The gap between filled and empty levels, change in volume per atom, maximum atomic spin moment and distance to the site's neighbours of point defects in crystals that contain oxygen

The table covers 12 point defects in crystals that contain oxygen. Its columns give the gap between filled and empty levels, change in volume per atom, maximum atomic spin moment and distance to the site's neighbours. Every value comes from a calculation with r2SCANh in the unnamed code.

```
crystal	crystal structure	defect	gap between filled and empty levels (eV)	change in volume (%)	max. spin moment of an atom (μB)	mean distance to neighbours (Å)
SrTiO3	I4/mcm	K-doped, cell of 40 atoms	0.3	5.757	0.43	2.334
HfO2	P2_1/c	Br-doped, cell of 24 atoms	1.2	4.630	0.20	2.550
Mg2VO3	Immm	S-doped, cell of 36 atoms	3.1	4.505	2.35	2.302
Sc2Ge2O7	C2/m	P-doped, cell of 33 atoms	2.0	3.808	0.40	2.139
LiLa2FeO6	R-3	Ir-doped, cell of 40 atoms	1.0	2.185	2.62	1.943
TaNO	C2/m	Pb-doped, cell of 48 atoms	1.6	1.666	0.65	2.260
Si2N2O	Cmc2_1	W-doped, cell of 60 atoms	2.6	1.602	0.89	1.941
CrIn2TeO8	Cmmm	N-doped, cell of 24 atoms	1.7	0.649	1.87	1.650
GeNi2O4	spinel	H-doped, cell of 28 atoms	2.1	0.453	1.73	1.559
Ca2SnO4	Pbam	Au-doped, cell of 28 atoms	1.4	0.143	0.35	2.143
SiO2	I-42d	6.25% Fe	2.0	0.121	3.20	1.764
ScTaO4	P2/c	25% Ir	1.1	-0.644	0.96	1.966
```

Where the distance to the site's neighbours is larger, the change in volume per atom is mostly larger too. Check ScTaO4 with 25% Ir and N-doped CrIn2TeO8 for yourself. ScTaO4 with 25% Ir has the larger distance to the site's neighbours (1.966 Å, against 1.650 Å for N-doped CrIn2TeO8), yet its change in volume per atom (-0.644 %) is smaller than that of N-doped CrIn2TeO8 (0.649 %). The change in volume per atom is largest for K-doped SrTiO3 and smallest for ScTaO4 with 25% Ir. The values are 5.757 % and -0.644 %.